# Films with (100) faces that contain oxygen: electron affinity and minimum direct gap

Here we give the electron affinity and minimum direct gap of 6 films with (100) faces that contain oxygen. The values come from PBE calculations in VASP 6.6.1. Before these calculations, all structures had been relaxed with r2SCAN.

```json
[
  {"crystal": "ZrO2(100)", "crystal structure": "P4_2/nmc", "film": "3.6 Å", "electron affinity (eV)": 2.562, "minimum direct gap (eV)": 3.66},
  {"crystal": "Sr2TaGaO6(100)", "crystal structure": "I4/m", "film": "11.1 Å", "electron affinity (eV)": 2.580, "minimum direct gap (eV)": 3.28},
  {"crystal": "MgSb2O6(100)", "crystal structure": "P4_2/mnm", "film": "4.7 Å", "electron affinity (eV)": 6.140, "minimum direct gap (eV)": 1.90},
  {"crystal": "GeO2(100)", "crystal structure": "Pbcn", "film": "4.3 Å", "electron affinity (eV)": 5.831, "minimum direct gap (eV)": 2.26},
  {"crystal": "LaTaSiGeO8(100)", "crystal structure": "I-4m2", "film": "6.9 Å", "electron affinity (eV)": 4.033, "minimum direct gap (eV)": 3.04},
  {"crystal": "Mg4ZnO5(100)", "crystal structure": "C2/m", "film": "17.2 Å", "electron affinity (eV)": 4.058, "minimum direct gap (eV)": 0.26}
]
```

Crystals with a larger minimum direct gap mostly have a smaller electron affinity. There are exceptions. Compare MgSb2O6(100) and Mg4ZnO5(100): minimum direct gap 1.90 eV and 0.26 eV, electron affinity 6.140 eV and 4.058 eV. Here the crystal with the larger minimum direct gap has the larger electron affinity, against the trend. The electron affinity ranges from 2.562 eV for ZrO2(100) to 6.140 eV for MgSb2O6(100).